## Crystals that contain bismuth: band gap and formation energy

Calculations with PBE+D3(BJ) in GPAW gave the band gap and formation energy of the 10 crystals that contain bismuth in this table. Whether all these crystals can be made is not shown by such calculations, and some of them exist only on paper.

```
crystal,structure,band gap (eV),formation energy (eV/atom)
ScBi2SbTe6,Cm,0.61,-0.4356
InBi,P4/nmm,0.00,-0.0120
Bi2Te2Se,P2/m,0.29,-0.2635
GaInBiI,P6_3mc,0.00,-0.1281
BiAsN2F2,C2/c,2.17,-0.5676
VBiTe2Se2,P2/m,0.00,-0.2664
LiBiBr4,C2/m,2.39,-1.2280
NbBiBr,P3m1,0.00,-0.3342
PbBi4Te7,P-3m1,0.32,-0.2489
BiSb3S6,Cm,0.31,-0.3831
```

As a tendency, the band gap is smaller where the formation energy is higher. PbBi4Te7 breaks this tendency: its formation energy is higher than that of NbBiBr (-0.2489 eV/atom against -0.3342 eV/atom), yet its band gap is larger (0.32 eV against 0.00 eV).